# Computed band gaps for a set of crystals that contain magnesium

For 9 crystals that contain magnesium, the table gives the band gaps as calculated with G0W0@PBE. The calculations were run in ABINIT 10.8.3. The crystal structures used here were relaxed beforehand with PBEsol. The mean atomic mass follows from the formula of each crystal, so it is known before any calculation is run.

| crystal | structure | band gap (eV) | mean atomic mass (u) |
|---|---|---|---|
| NaMgF3 | cubic perovskite | 10.40 | 21 |
| MgZnO2 | P4/mmm | 3.16 | 30 |
| MgZnO2 | P3m1 | 3.40 | 30 |
| KMgCl3 | cubic perovskite | 7.59 | 34 |
| Mg2SeS | P-4m2 | 4.35 | 40 |
| Mg3As2 | P-3m1 | 1.44 | 45 |
| MgSe | NiAs type | 3.57 | 52 |
| MgZnSe2 | P3m1 | 2.70 | 62 |
| CaMg2BiAs | P3m1 | 1.13 | 75 |

Looking at the band gap column, NaMgF3 comes out on top with 10.40 eV and CaMg2BiAs at the bottom with 1.13 eV. As a general tendency, the band gap and the mean atomic mass move in opposite directions: crystals whose band gap is larger usually have a lower mean atomic mass. One exception is Mg2SeS compared with MgZnO2 (P4/mmm): its band gap is larger, 4.35 eV against 3.16 eV, but its mean atomic mass of 40 u is higher than the 30 u of MgZnO2 (P4/mmm).